## Crystals that contain sulfur: mean nearest-neighbour distance, elastic constant C12 and elastic constant C44

Below are mean nearest-neighbour distance, elastic constant C12 and elastic constant C44 of 18 crystals that contain sulfur. None of the values is measured. They were computed in UPET with PET-OMAD-S. These are calculated crystals. Some have not been made and exist only on paper. The calculations do not show which can be.

| crystal | structure | mean nearest-neighbour distance (Å) | C12 (GPa) | C44 (GPa) |
|---|---|---|---|---|
| AgBS2 | R3m | 1.9930 | 67.9 | 17 |
| CuBS2 | I-42d | 2.0139 | 94.9 | 79 |
| Ni3S4 | Fd-3m | 2.1746 | 96.4 | 43 |
| Sc2CS | P3m1 | 2.1955 | 69.1 | 14 |
| WS3 | P4/nmm | 2.2115 | 58.8 | 1 |
| LiAlS2 | R3m | 2.2287 | 38.4 | 14 |
| Zn3CdTeS3 | P3m1 | 2.3859 | 47.2 | 19 |
| Zn4TeSe2S | P3m1 | 2.4220 | 45.2 | 22 |
| TiMoSeS | P3m1 | 2.4509 | 94.0 | 157 |
| MgZn3Te2S2 | P3m1 | 2.4620 | 43.0 | 20 |
| Mg2Zn3CdSe5S | P3m1 | 2.4779 | 42.5 | 14 |
| Cd3Hg3SeS5 | P3m1 | 2.5407 | 51.1 | 12 |
| InCdAsS | R3m | 2.5594 | 41.0 | 17 |
| CdHg3Se2S2 | P3m1 | 2.5644 | 47.2 | 12 |
| ZnCd3Hg2Se5S | P3m1 | 2.5738 | 44.8 | 14 |
| Ge4SeS3 | R-3m | 2.6871 | 37.0 | 61 |
| KLuS2 | R-3m | 2.8036 | 35.2 | 28 |
| BaPb3Se2S2 | R-3m | 3.0351 | 27.5 | 40 |

Sorting by mean nearest-neighbour distance roughly reverses the order by elastic constant C12. The crystals with a larger mean nearest-neighbour distance mostly show a lower elastic constant C12. Compare CdHg3Se2S2 with LiAlS2. The mean nearest-neighbour distance of CdHg3Se2S2 is larger, at 2.5644 Å against 2.2287 Å. The elastic constant C12 of CdHg3Se2S2 is higher, at 47.2 GPa against 38.4 GPa. This breaks the trend. By mean nearest-neighbour distance, TiMoSeS and Mg2Zn3CdSe5S are almost equal, at 2.4509 Å and 2.4779 Å. By elastic constant C12, they are not, at 94.0 GPa and 42.5 GPa.